This table collects the band gap and effective hole mass of 9 crystals of space group P2_1/c. Each value was calculated in the unnamed plane-wave code with r2SCAN+D3(BJ).

\begin{tabular}{lrr}
\hline
crystal & band gap (eV) & hole mass (mₑ) \\
\hline
H3C3S & 1.551 & 0.86 \\
H3C4S3N & 0.633 & 1.04 \\
ZnGe2H6 & 2.849 & 1.09 \\
ZnSi2H6 & 2.788 & 1.38 \\
C5Br4 & 2.080 & 1.79 \\
H9C12S2NO & 2.819 & 1.92 \\
H2SeC4N & 2.948 & 2.80 \\
SnH20Se2C8Cl4 & 3.056 & 2.97 \\
H4CSN2 & 4.686 & 3.34 \\
\hline
\end{tabular}

Crystals with a larger band gap tend to have a larger effective hole mass as well. The trend does not hold for ZnGe2H6 and C5Br4. Although the band gap of ZnGe2H6 is larger, at 2.849 eV compared with 2.080 eV, its effective hole mass is smaller: 1.09 mₑ against 1.79 mₑ. The largest band gap in the table belongs to H4CSN2 (4.686 eV), the smallest to H3C4S3N (0.633 eV).